Calculated band gaps of crystals that contain thallium

For 11 crystals that contain thallium we compute the band gaps with GLLB-SC, using GPAW 26.7.0, and collect the results in the table below. A relaxation with PBEsol precedes these calculations and fixes the crystal structures. The calculations do not produce the mean atomic mass. We obtain it from the formula.

```
crystal      structure  band gap (eV)  mean atomic mass (u)
TlPbBrCl2         Pmma           3.90                   112
InTlTe2         I4/mcm           0.65                   144
ScTlMo2O8        P-3m1           5.33                    47
Cs2Tl2I3Cl3        R3m           1.04                   116
Tl2ICl            Amm2           2.73                   143
TlPF6             R-3m           9.46                    44
TlPbI2Br          Pmmm           2.03                   149
AlTlO2           Fd-3m           4.72                    66
TlCl              Cmcm           4.02                   120
Mg2AlTlCl8        Cmmm           6.12                    47
Tl3AsS3            R3m           1.75                   112
```

Among these crystals, TlPF6 has the largest band gap, 9.46 eV, and InTlTe2 the smallest, 0.65 eV. The table shows a general tendency for the band gap to drop as the mean atomic mass grows. TlCl and Tl3AsS3 depart from the trend. With a mean atomic mass of 120 u, TlCl exceeds Tl3AsS3 (112 u), yet the band gap of TlCl, 4.02 eV, is larger than that of Tl3AsS3, 1.75 eV. Tl2ICl and Cs2Tl2I3Cl3 form a further exception. Tl2ICl has the higher mean atomic mass (143 u against 116 u), but its band gap of 2.73 eV is larger than the 1.04 eV of Cs2Tl2I3Cl3. The 3 crystals that contain iodine have a mean band gap of 1.93 eV, the others one of 4.49 eV.

Such calculations do not establish that all of these crystals can be made, and some of them have so far appeared only on paper.